For 12 crystals with the rock-salt structure, the band gaps given below were calculated with rSCAN using Quantum ESPRESSO. Before these calculations, the structures were relaxed with r2SCAN. Mean atomic mass is fixed by the formula and needs no calculation.

```
crystal  mean atomic mass (u)  band gap (eV)
KBr                        60           4.87
ZnO                        41           1.56
AgF                        63           0.00
YS                         60           0.00
PtS                       114           0.00
KF                         29           6.83
LiF                        13          10.39
BP                         21           0.00
YN                         51           0.57
NaF                        21           7.32
KCl                        37           5.68
NbS                        62           0.00
```

The band gap decreases steadily down the group: LiF 10.39 eV, NaF 7.32 eV, KF 6.83 eV. In most cases the band gap is smaller where the mean atomic mass is higher. Although the mean atomic mass of KBr is higher than that of BP (60 u against 21 u), its band gap is larger (4.87 eV against 0.00 eV). For the 4 crystals that contain fluorine, the mean band gap is 6.13 eV, against 1.58 eV for the others.